# Mean nearest-neighbour distance and band gap in a set of crystals that contain barium

This table gathers calculated mean nearest-neighbour distance and band gap for 12 crystals that contain barium. The calculations were done in CP2K with optB88-vdW.

| crystal | structure | mean nearest-neighbour distance (Å) | band gap (eV) |
|---|---|---|---|
| BaTiO3 | R3m | 2.068 | 2.42 |
| BaTiO3 | P6_3/mmc | 2.161 | 1.74 |
| Ba2TiO4 | I4/mmm | 2.233 | 1.81 |
| BaSrLi2P2 | Imm2 | 2.788 | 1.24 |
| BaLiP | P6_3/mmc | 2.876 | 1.02 |
| BaAl4 | I4/mmm | 2.884 | 0.00 |
| BaSnPCl | R3m | 2.965 | 1.15 |
| Ba2PCl | R-3m | 3.243 | 1.41 |
| Ba3SrSb2 | Immm | 3.559 | 0.00 |
| Ba3SrBiSb | Pmmm | 3.592 | 0.00 |
| KBa3 | Fm-3m | 4.372 | 0.00 |
| KBa | CsCl type | 4.390 | 0.00 |

On the whole, the band gap goes down as the mean nearest-neighbour distance goes up: where the mean nearest-neighbour distance is larger, the band gap tends to be smaller. Not every pair fits. Ba2PCl has a mean nearest-neighbour distance of 3.243 Å and BaLiP one of 2.876 Å, so the mean nearest-neighbour distance of Ba2PCl is larger, but the band gap of Ba2PCl is larger: 1.41 eV, compared with 1.02 eV for BaLiP. The mean nearest-neighbour distance spans from 2.068 Å for BaTiO3 (R3m) to 4.390 Å for KBa. With mean nearest-neighbour distances of 2.876 Å and 2.884 Å, BaLiP and BaAl4 are nearly alike in this respect, yet the band gap of BaLiP is 1.02 eV and that of BaAl4 is 0.00 eV.